We ran r2SCAN+D3(BJ) calculations in the unnamed plane-wave code for 9 point defects in crystals that contain gallium. The table gives the resulting outward shift of the neighbours, defect formation energy and gap between filled and empty levels for each of them.

| crystal | crystal structure | defect | mean outward shift of neighbours (Å) | defect formation energy (eV) | gap between filled and empty levels (eV) |
|---|---|---|---|---|---|
| Ga4PN3 | P-43m | P vacancy, cell of 63 atoms | −0.20 | 2.0 | 0.000 |
| AlGa3In3Sb7 | R3m | In-on-Ga antisite (site 2 of 3), cell of 42 atoms | 0.13 | −0.1 | 0.063 |
| GaIn3N4 | R3m | N vacancy (site 1 of 4), cell of 31 atoms | −0.07 | 1.8 | 0.000 |
| Ga2TeSe | P6_3mc | Te-on-Se antisite, cell of 72 atoms | 0.09 | 0.4 | 0.909 |
| Ti3Ga | P6_3/mmc | Ga vacancy, cell of 23 atoms | 0.02 | 3.0 | 0.000 |
| Al3Ga5Se4S4 | P3m1 | S vacancy (site 2 of 4), cell of 47 atoms | −0.25 | 3.7 | 0.874 |
| GaInSeS | P-6m2 | In-on-Ga antisite, cell of 32 atoms | 0.13 | 0.2 | 1.229 |
| Ga3InSe2S2 | P3m1 | S vacancy (next to 3 Ga), cell of 31 atoms | −0.10 | 3.8 | 0.473 |
| Ga2In2TeSe3 | R3m | Te-on-Se antisite (site 3 of 3), cell of 32 atoms | 0.07 | 0.4 | 0.479 |

On the whole, a larger outward shift of the neighbours tends to come with a lower defect formation energy. This does not hold for the Ga vacancy in Ti3Ga and the P vacancy in Ga4PN3. The outward shift of the neighbours of the Ga vacancy in Ti3Ga is larger (0.02 Å against −0.20 Å), but its defect formation energy of 3.0 eV is higher than the 2.0 eV of the P vacancy in Ga4PN3.